The band gaps of crystals that contain tellurium

The table lists the band gaps of 9 crystals that contain tellurium, calculated with HSE06@PBE in GPAW. The structures used here come from an earlier relaxation with PBE. The mean atomic mass in the table is fixed by the formula of each crystal, so no calculation is needed for it.

```
crystal	mean atomic mass (u)	band gap (eV)
LiNbTeO6 (R3)	36	3.85
Te3SeO12 (P-1)	41	2.00
Sr2MgTeO6 (Fm-3m)	42	3.93
Rb2TeCl6 (Fm-3m)	57	3.43
Mg2Zn2TeSe2S (Fmm2)	62	2.54
MgTe (P6_422)	76	2.40
CaTe (rock salt)	84	2.49
MgCdTe2 (P3m1)	98	1.95
Cd5Te4Se (Cm)	115	0.96
```

With 3.93 eV, the band gap of Sr2MgTeO6 is the largest in the table. The band gap of Cd5Te4Se, 0.96 eV, is the smallest. The band gap mostly runs against the mean atomic mass: crystals with a higher mean atomic mass generally show a smaller band gap. Not every pair follows the tendency. Mg2Zn2TeSe2S has the higher mean atomic mass (62 u, compared with 41 u for Te3SeO12), yet its band gap is larger (2.54 eV, compared with 2.00 eV).